# Calculated mean nearest-neighbour distance and Fermi velocity for crystals of space group R3m that contain oxygen

For 9 crystals of space group R3m that contain oxygen we calculated the mean nearest-neighbour distance and Fermi velocity with PBEsol in Quantum ESPRESSO 7.5, and the table collects the results.

| crystal | mean nearest-neighbour distance (Å) | mean Fermi velocity (×10⁵ m/s) |
|---|---|---|
| AlAuO2 | 1.89 | 1.0 |
| GaAgO2 | 1.94 | 1.3 |
| GaCuO2 | 1.90 | 1.8 |
| CoHgO2 | 1.91 | 2.0 |
| BaHfO2 | 2.15 | 2.0 |
| LiVSO | 2.09 | 2.6 |
| LiNiSO | 2.05 | 2.7 |
| InCuSO | 2.23 | 3.5 |
| NbVCO | 2.08 | 4.6 |

As a rough pattern, crystals with a higher Fermi velocity also tend to have a larger mean nearest-neighbour distance, though not every pair follows it. LiNiSO and BaHfO2 go against the trend. LiNiSO has the higher Fermi velocity of the two (2.7 ×10⁵ m/s versus 2.0 ×10⁵ m/s), but its mean nearest-neighbour distance of 2.05 Å is smaller than the 2.15 Å we get for BaHfO2. Of all the crystals here, InCuSO has the largest mean nearest-neighbour distance, at 2.23 Å, and AlAuO2 has the smallest, at 1.89 Å.